# Computed Debye temperature and minimum optical phonon frequency for a set of crystals of three elements

This table gathers calculated values of the Debye temperature and minimum optical phonon frequency for 7 crystals of three elements. All of them come from PET-OMat-S calculations run in UPET 0.3.1.

| crystal | structure | elastic Debye temperature (K) | min. optical phonon at Γ (cm⁻¹) |
|---|---|---|---|
| Be3CoO4 | I-42m | 831 | 250.85 |
| Ti3TaSi4 | Pmm2 | 480 | 101.70 |
| Li2FeO3 | Cmc2_1 | 412 | 106.68 |
| Zr3HfO8 | C222 | 395 | 118.65 |
| FeCo6Pt | Cmcm | 407 | 98.33 |
| PdPtSn8 | C222 | 181 | 46.11 |
| Cu6Br3N | Fm-3m | 127 | -60.07 |

The highest minimum optical phonon frequency in this set belongs to Be3CoO4 (250.85 cm⁻¹), and the lowest minimum optical phonon frequency belongs to Cu6Br3N (-60.07 cm⁻¹). As a broad tendency, the crystals with a higher Debye temperature are also the ones with a higher minimum optical phonon frequency, though not in every case.

The tendency does not hold for Ti3TaSi4 and Zr3HfO8. Here the crystal with the higher Debye temperature is Ti3TaSi4 (480 K against 395 K), but the minimum optical phonon frequency of Ti3TaSi4 (101.70 cm⁻¹) is lower than that of Zr3HfO8 (118.65 cm⁻¹). If the crystals that contain oxygen are taken separately, their 3 values of minimum optical phonon frequency average 158.73 cm⁻¹, whereas the others average 46.52 cm⁻¹. The workflow reports imaginary phonon frequencies as negative numbers, so any negative entry in the table indicates that the structure is unstable in this form.